**Surface energy, work function and density of states near the Fermi level, films with (110) faces that contain nitrogen**

14 films with (110) faces that contain nitrogen with their surface energy, work function and density of states near the Fermi level, calculated with PBEsol in GPAW.

```
crystal	crystal structure	film	surface energy (J/m²)	work function (eV)	DOS within 0.2 eV of the Fermi level (states/eV per atom)
SrZn2N2(110)	P2/m	5.1 Å	0.194	2.89	0.06
InN(110)	rock salt	9.8 Å	1.762	4.47	0.14
ScN(110)	rock salt	4.7 Å	3.273	3.36	0.29
ZrN(110)	rock salt	9.7 Å	2.864	2.79	0.35
ZrHfNbN3(110)	I4mm	8.9 Å	1.559	2.57	0.36
ZrNbCN(110)	P4/mmm	6.7 Å	1.716	2.95	0.42
HfTiNbN3(110)	I4mm	6.6 Å	1.572	2.70	0.46
Ti2VC2N(110)	I4mm	4.2 Å	1.764	3.52	0.48
LuTiN2(110)	P4/mmm	4.5 Å	1.269	2.28	0.50
ZrTiN2(110)	P4/mmm	4.4 Å	1.553	2.56	0.55
Ti2NbN3(110)	I4/mmm	4.3 Å	1.453	2.92	0.64
Ti2TaWN2(110)	P4mm	4.3 Å	1.751	3.91	0.76
CrN(110)	rock salt	4.3 Å	2.254	4.64	0.80
CeHfN2(110)	P4/mmm	4.8 Å	1.109	2.47	1.25
```

Here, knowing surface energy says little about density of states near the Fermi level. For InN(110) and Ti2TaWN2(110), surface energy is nearly equal at 1.762 J/m² and 1.751 J/m², yet density of states near the Fermi level is 0.14 states/eV per atom and 0.76 states/eV per atom. CeHfN2(110) has the highest density of states near the Fermi level (1.25 states/eV per atom), and SrZn2N2(110) has the lowest density of states near the Fermi level (0.06 states/eV per atom).